# Table of mean nearest-neighbour distance, Young's modulus and longitudinal speed of sound for crystals that contain zirconium

Listed here are 19 crystals that contain zirconium together with their mean nearest-neighbour distance, Young's modulus and longitudinal speed of sound, as calculated in the unnamed code at the r2SCAN level. These calculations say nothing about whether every crystal listed can be made, and some of them exist only on paper.

| crystal | structure | mean nearest-neighbour distance (Å) | Young's modulus (GPa) | longitudinal speed of sound (km/s) |
|---|---|---|---|---|
| ScZrN2 | Pmmn | 2.2612 | 428 | 9.0 |
| Zr2TiNbN4 | P4/mmm | 2.2338 | 411 | 8.4 |
| ZrHfBe10 | P6/mmm | 2.2375 | 285 | 7.8 |
| ZrHfTi2N4 | P4mm | 2.1109 | 414 | 7.8 |
| Zr2TaC2N | P-3m1 | 2.2801 | 462 | 7.6 |
| Zr3HfN4 | I4/mmm | 2.2711 | 402 | 7.4 |
| Zr2HfCN2 | P-3m1 | 2.2706 | 420 | 7.3 |
| BaSrZrTiO6 | I-4 | 2.1432 | 248 | 7.3 |
| ZrHf2NbN4 | I-4m2 | 2.2297 | 398 | 6.8 |
| Ba3ZrSn2O9 | P4/mmm | 2.2396 | 251 | 6.6 |
| Ba2ZrTaO6 | Fm-3m | 2.2159 | 243 | 6.4 |
| ZrTiNi2Ge2 | P-4m2 | 2.4755 | 226 | 6.2 |
| ZrTa2SiC4 | P3m1 | 2.0126 | 174 | 5.8 |
| Zr2RuB | P6_3/mmc | 2.4912 | 119 | 5.3 |
| Zr4NiPd3Sn4 | P-43m | 2.6927 | 169 | 5.2 |
| ZrHfS4 | I-4m2 | 2.5274 | 86 | 4.8 |
| ZrTiPb2O6 | P4mm | 2.0615 | 122 | 4.7 |
| Li5Zr2 | R-3m | 2.7363 | 33 | 4.0 |
| BaZrAg2Te4 | Cmm2 | 2.8377 | 26 | 2.5 |

Crystals with a higher longitudinal speed of sound generally have a higher Young's modulus as well, though not without exception. The tendency does not hold for ZrHfBe10 and Zr2HfCN2. Although ZrHfBe10 has a higher longitudinal speed of sound (7.8 km/s, against 7.3 km/s for Zr2HfCN2), its Young's modulus of 285 GPa is lower than the 420 GPa of Zr2HfCN2.

The 7 crystals that contain nitrogen have a mean Young's modulus of 419 GPa. For the remainder the mean is 165 GPa. The Young's modulus ranges from 26 GPa for BaZrAg2Te4 to 462 GPa for Zr2TaC2N.